**Calculated elastic constant C13, elastic constant C33 and volume per atom for crystals of space group P-31m that contain oxygen**

The table lists elastic constant C13, elastic constant C33 and volume per atom for 8 crystals of space group P-31m that contain oxygen, calculated with r2SCAN in VASP.

```
crystal  C13 (GPa)  C33 (GPa)  volume per atom (Å³)
CdAs2O6       78.7     176.73                11.134
SrPd2O6       67.5      99.64                13.873
CaAs2O6       59.6     160.99                11.549
SrPt2O6       64.2      95.97                14.168
SrNi2O6       77.8     141.33                12.232
PbAs2O6       69.0     159.42                12.735
PbSb2O6       62.1     108.33                14.713
SrAs2O6       59.4     159.53                12.510
```

The volume per atom is largest for PbSb2O6, at 14.713 Å³, and smallest for CdAs2O6, at 11.134 Å³. In most cases, the elastic constant C33 decreases as the volume per atom increases. PbAs2O6 departs from this. Its volume per atom is larger than that of SrNi2O6 (12.735 Å³ against 12.232 Å³), yet its elastic constant C33 is higher (159.42 GPa against 141.33 GPa). The mean volume per atom is 11.982 Å³ for the 4 crystals that contain arsenic and 13.746 Å³ for the remainder.